Set: 19 sheets that contain tellurium. Quantities: energy above the bulk, layer spacing and band gap. Source: r2SCAN+D3(BJ) calculations in the unnamed code.

```
crystal         form  energy above the bulk (J/m²)  layer spacing (Å)  band gap (eV)
Sb4Te3Se2S  3 layers                         0.308              9.994           0.36
WMoTe4      3 layers                         0.441              7.100           1.04
Bi2Sb4Te9   2 layers                         0.314             10.439           0.70
AlGaTe2     2 layers                         0.246              8.609           1.71
Zr3TiTe8    2 layers                         0.348              6.952           0.00
Bi2Te3      3 layers                         0.316             10.686           0.74
TaTeS       2 layers                         0.475              6.581           0.00
SiBiTe3     2 layers                         0.283              7.299           1.41
Bi5SbTe9    2 layers                         0.306             10.489           0.84
ThTe2I2     2 layers                         0.227              7.312           1.40
In2TeSe     2 layers                         0.261              8.669           1.19
Bi3SbTe6    2 layers                         0.307             10.506           0.83
Sb2Te3      2 layers                         0.334             10.355           0.63
Ga2TeSe     3 layers                         0.271              8.279           1.02
GaInTe2     2 layers                         0.245              8.767           1.17
ScSbTe2Se   3 layers                         0.427             10.029           0.00
GaTeCl      2 layers                         0.249              7.257           2.63
Hf3TiTe8    2 layers                         0.340              6.947           0.00
CuTe        2 layers                         0.435              7.043           0.00
```

A larger band gap usually goes with a lower energy above the bulk in this table. The trend fails for WMoTe4 against Sb4Te3Se2S. Band gap: 1.04 eV and 0.36 eV. Energy above the bulk: 0.441 J/m² and 0.308 J/m². The energy above the bulk of WMoTe4 is higher despite the larger band gap. Among the 4 crystals that contain gallium, the mean energy above the bulk is 0.253 J/m². Among the others it is 0.341 J/m².